## A table of minimum direct gap and minimum optical phonon frequency for crystals that contain oxygen

We calculated the minimum direct gap and minimum optical phonon frequency of 8 crystals that contain oxygen using PBEsol+D3(BJ)-ATM as implemented in the unnamed plane-wave code. The table below collects the values.

```
crystal	structure	minimum direct gap (eV)	min. optical phonon at Γ (cm⁻¹)
YAlO3	I4/mcm	3.6	-167.20
ZrTiO4	I-4m2	2.6	-126.38
LiHO	P4/nmm	4.3	282.85
KLaHf2O6	P4/mmm	3.5	-56.50
SiCO4	Cmmm	2.3	-668.96
ThO2	fluorite	4.5	291.24
ZrGeO4	I-4m2	3.5	155.96
YAlO3	cubic perovskite	3.4	-62.40
```

The minimum optical phonon frequency and the minimum direct gap tended to go up together in this table. One exception was YAlO3 (cubic perovskite) compared with YAlO3 (I4/mcm). Its minimum optical phonon frequency was higher, at -62.40 cm⁻¹ versus -167.20 cm⁻¹, but its minimum direct gap, at 3.4 eV, was smaller than the 3.6 eV of YAlO3 (I4/mcm). Among these crystals, ThO2 had the highest minimum optical phonon frequency, at 291.24 cm⁻¹, and SiCO4 the lowest, at -668.96 cm⁻¹.

Where the table listed a negative phonon frequency, it was recording an imaginary one. Any imaginary frequency meant that the structure, as arranged here, was not stable.